For 12 point defects in crystals that contain germanium, the distance to the site's neighbours and change in volume per atom were computed at the MACE-MPA-0 level in MACE and are listed here.

| crystal | crystal structure | defect | mean distance to neighbours (Å) | change in volume (%) |
|---|---|---|---|---|
| Si5Ge7 | R3 | 14.3% N | 2.0778 | -10.0 |
| Ru4Si3Ge | R3 | 25% Mn | 2.6912 | -2.5 |
| TaGe2 | P6_222 | 16.7% Zn | 2.7861 | -0.8 |
| Mo3Ge | Pm-3n | 25% Al | 2.7747 | 0.1 |
| Ge | P6_3/mmc | Al-doped, cell of 36 atoms | 2.4873 | 0.1 |
| Cr3Ge2 | P-6m2 | Ga-doped, cell of 30 atoms | 2.4110 | 0.6 |
| Si3Ge | R3m | Sb-doped, +4.5% biaxial strain in the (0001) plane, cell of 28 atoms | 2.6548 | 0.6 |
| WSiGe | P4/mmm | 12.5% Zn | 2.6856 | 0.7 |
| Si5Ge3 | Pm | Sb-doped, cell of 32 atoms | 2.6103 | 1.3 |
| Co3GeSnS2 | R-3m | Sb-doped, cell of 28 atoms | 2.7186 | 1.5 |
| GeO2 | P3_121 | 2.08% Se | 2.3162 | 1.8 |
| Si5GeN8 | I-4 | 10% In | 2.1208 | 4.4 |

No clear trend linked the change in volume per atom to the distance to the site's neighbours in this set of crystals.